For 7 crystals with the wurtzite structure, the table gives the lattice parameter c, mean nearest-neighbour distance and Fermi velocity. The values come from calculations with rev-vdW-DF2, carried out in CP2K.

```
crystal	c (Å)	mean nearest-neighbour distance (Å)	mean Fermi velocity (×10⁵ m/s)
WC	5.99	1.9757	3.4
WN	6.43	1.9929	4.0
HfN	5.62	2.1115	4.2
WP	8.17	2.3993	4.4
WAs	8.91	2.5638	3.3
TaAs	9.39	2.6319	4.2
GePb	7.49	2.7840	4.1
```

The mean nearest-neighbour distance ranges from 1.9757 Å for WC to 2.7840 Å for GePb. On the whole, the crystals with the larger mean nearest-neighbour distance are also those with the larger lattice parameter c. Compare GePb with WAs. The mean nearest-neighbour distance is 2.7840 Å for GePb and 2.5638 Å for WAs. The lattice parameter c, however, is 7.49 Å for GePb and 8.91 Å for WAs, so it is smaller for GePb. The series WN 1.9929 Å, WP 2.3993 Å, WAs 2.5638 Å replaces one element by its heavier homologues. Each replacement raises the mean nearest-neighbour distance.